The following table contains the band gap and density of 11 crystals of space group Fd-3m. These values were obtained by calculation with PBEsol, run in the unnamed code. The mean atomic mass was determined from the chemical formula and not from the calculations.

| crystal | band gap (eV) | mean atomic mass (u) | density (g/cm³) |
|---|---|---|---|
| Si3N4 | 3.3 | 20 | 4.01 |
| Y2Ti2O7 | 2.9 | 35 | 5.05 |
| SnS2 | 1.1 | 61 | 4.37 |
| Hf3N4 | 0.8 | 84 | 10.76 |
| MnO2 | 0.3 | 29 | 4.49 |
| ZnCu | 0.0 | 64 | 8.68 |
| Ti2C | 0.0 | 36 | 4.58 |
| Lu2N | 0.0 | 121 | 11.20 |
| Ti2Co | 0.0 | 52 | 6.04 |
| TiS2 | 0.0 | 37 | 3.34 |
| Co | 0.0 | 59 | 8.92 |

The table showed a tendency for the mean atomic mass to be higher in crystals where the density was higher. One exception was Y2Ti2O7, whose density of 5.05 g/cm³ was higher than the 4.37 g/cm³ of SnS2, while its mean atomic mass, 35 u, was lower than that of SnS2, 61 u. Since density is the mean atomic mass divided by the volume per atom, the larger volume per atom of SnS2 (23.15 Å³, compared with 11.52 Å³ for Y2Ti2O7) accounted for its lower density, although its atoms were heavier. MnO2 and TiS2 formed another exception. Even though MnO2 showed a higher density than TiS2 (4.49 g/cm³ and 3.34 g/cm³), the mean atomic mass calculated for MnO2, 29 u, was lower than the 37 u calculated for TiS2. The heavier atoms of TiS2 did not make it denser than MnO2, because its volume per atom of 18.56 Å³ exceeded the 10.71 Å³ of MnO2 by enough to outweigh the extra mass. A mean density of 8.66 g/cm³ was found for the 3 crystals that contain nitrogen, against 5.68 g/cm³ for the rest. Of the crystals in the table, Lu2N had the highest density, at 11.20 g/cm³, and TiS2 the lowest, at 3.34 g/cm³.